## A computational survey of substitution energy and distance to the site's neighbours in point defects in crystals that contain silicon

For 14 point defects in crystals that contain silicon, the substitution energy and distance to the site's neighbours given below were computed with GPAW at the PBEsol level.

| crystal | crystal structure | defect | substitution energy (eV) | mean distance to neighbours (Å) |
|---|---|---|---|---|
| MoSi4C5 | P3m1 | Sb-doped, cell of 40 atoms | 3.004 | 2.081 |
| Co4Si3Ge | R3 | Al-doped, cell of 32 atoms | 2.238 | 2.595 |
| NiPtIr2Si4 | Pm | Au-doped, cell of 32 atoms | 1.729 | 2.636 |
| ZrCuSiAs | P4/nmm | Ta-doped, cell of 32 atoms | 1.614 | 2.707 |
| CoIrSi4 | P4/mmm | Au-doped, cell of 24 atoms | 1.599 | 2.548 |
| TiSiC2 | P3m1 | Al-doped, cell of 36 atoms | 1.135 | 2.036 |
| WMoSi4 | P2 | Re-doped, cell of 36 atoms | 0.651 | 2.614 |
| Si5Ge9 | R3m | Al-doped, cell of 42 atoms | 0.420 | 2.449 |
| RuSi | CsCl type | Ga-doped, cell of 32 atoms | 0.338 | 2.567 |
| SiGe2Pb | P-4m2 | As-doped, cell of 32 atoms | 0.222 | 2.616 |
| Si5Ge | Pmma | P-doped, cell of 48 atoms | 0.196 | 2.369 |
| SrSi2 | P4_332 | As-doped, cell of 24 atoms | −0.090 | 2.506 |
| MoSiGe | I4mm | Nb-doped, cell of 27 atoms | −0.110 | 2.674 |
| Ru4Si3Ge | R3 | Al-doped, cell of 32 atoms | −0.546 | 2.715 |

The present results reveal no clear association between distance to the site's neighbours and substitution energy. Of all entries, Al-doped Ru4Si3Ge shows the largest distance to the site's neighbours, 2.715 Å, whereas the distance to the site's neighbours of Al-doped TiSiC2, 2.036 Å, is the smallest. The comparison of Al-doped Co4Si3Ge with As-doped SiGe2Pb is instructive: the distance to the site's neighbours is practically equal (2.595 Å versus 2.616 Å), while the substitution energy differs clearly (2.238 eV versus 0.222 eV).